Below are the density of states near the Fermi level and Fermi velocity of 12 crystals that contain aluminium. We calculated them with PBEsol, using FLEUR. The structures were relaxed beforehand with PBE. The mean atomic mass is not a calculated result. It follows directly from the formula.

```
crystal   structure  mean atomic mass (u)  DOS within 0.2 eV of the Fermi level (states/eV per atom)  mean Fermi velocity (×10⁵ m/s)
Al3Ag         P-6m2                  47.2                                                        0.3                          10.688
TiAlIr2      P4/mmm                 114.8                                                        0.4                           5.068
Al2NiRh      P4/mmm                  53.9                                                        0.4                           4.483
AlInBi2        Pmmm                 139.9                                                        0.4                           9.682
Al2Co        I4/mmm                  37.6                                                        0.5                           3.228
TiAl2Ag       P-6m2                  52.4                                                        0.5                           3.705
TaAl        WC type                 104.0                                                        0.5                           5.698
Al2CoRu     Heusler                  53.5                                                        0.5                           4.534
AlNiPt         P3m1                  93.6                                                        0.7                           4.476
TiAlCoNi       P4mm                  48.1                                                        0.8                           2.623
TiTaAl2        P2/m                  70.7                                                        0.9                           2.847
Ti2AlCu        Pmmm                  46.6                                                        1.0                           3.005
```

- Of all the crystals here, Al3Ag has the highest Fermi velocity: 10.688 ×10⁵ m/s. At the other end sits TiAlCoNi, with 2.623 ×10⁵ m/s.
- Here Fermi velocity and density of states near the Fermi level mostly move in opposite directions. A higher Fermi velocity usually comes with a lower density of states near the Fermi level.
- TaAl and Al2NiRh break the pattern. With 5.698 ×10⁵ m/s against 4.483 ×10⁵ m/s, TaAl has the higher Fermi velocity. Its density of states near the Fermi level of 0.5 states/eV per atom is higher than the 0.4 states/eV per atom of Al2NiRh.
- The same happens with AlNiPt and Al2Co. Of the two, AlNiPt has the higher Fermi velocity: 4.476 ×10⁵ m/s as against 3.228 ×10⁵ m/s. But the density of states near the Fermi level of AlNiPt is higher than that of Al2Co, at 0.7 states/eV per atom as against 0.5 states/eV per atom.
- For the 5 crystals that contain titanium, the Fermi velocity averages 3.450 ×10⁵ m/s. For all the others it averages 6.113 ×10⁵ m/s.
- With 4.483 ×10⁵ m/s and 4.476 ×10⁵ m/s, Al2NiRh and AlNiPt are nearly level in Fermi velocity. In density of states near the Fermi level they differ clearly: 0.4 states/eV per atom against 0.7 states/eV per atom.